Computed maximum gap near the Fermi level and outward shift of the neighbours for a set of point defects in crystals that contain sulfur

Using VASP 6.6.1 at the rev-vdW-DF2 level, the maximum gap near the Fermi level and outward shift of the neighbours were computed for 12 point defects in crystals that contain sulfur, and the table below reports them.

```
crystal    crystal structure                                                                      defect  max. gap near the Fermi level (eV)  mean outward shift of neighbours (Å)
Ge3SnS4                   Pm                                   S vacancy (site 1 of 4), cell of 31 atoms                                 0.8                                -0.310
WMoTe3S                 P3m1                            W-on-Te antisite (site 2 of 3), cell of 24 atoms                                 0.3                                -0.184
PtSnSe2S2                 Pm                 Pt-on-Se antisite (next to 2 Pt and 1 Sn), cell of 24 atoms                                 0.6                                -0.181
W2Te2SeS                P3m1                            W-on-Te antisite (site 2 of 2), cell of 24 atoms                                 0.3                                -0.155
Ga2SeS                 P-6m2                                                 S vacancy, cell of 31 atoms                                 0.3                                -0.130
Bi4Te3S3                 R3m                            S-on-Te antisite (site 2 of 3), cell of 30 atoms                                 0.4                                -0.074
ZrSeS                   C2/m                                          S-on-Se antisite, cell of 36 atoms                                 0.5                                -0.031
W2Mo2SeS7               P3m1                                   S vacancy (site 2 of 7), cell of 35 atoms                                 0.4                                -0.004
WMoSeS3                 P3m1                                          W-on-Mo antisite, cell of 24 atoms                                 0.8                                 0.002
MoSeS                  P-6m2  Se-on-S antisite, +2% biaxial strain in the (0001) plane, cell of 24 atoms                                 0.5                                 0.028
GeSb2S4                    –                     S-on-Sb antisite (site 2 of 2), sheet, cell of 28 atoms                                 0.7                                 0.104
ZnPbS2                P6_3mc                            Pb-on-S antisite (4-fold site), cell of 32 atoms                                 0.3                                 0.328
```

Looking at the outward shift of the neighbours column, the Pb-on-S antisite in ZnPbS2 stands at the top with 0.328 Å, whereas the S vacancy in Ge3SnS4, at -0.310 Å, has the smallest outward shift of the neighbours of the table. The maximum gap near the Fermi level gives little indication of the outward shift of the neighbours here, since the two do not follow each other in any clear way.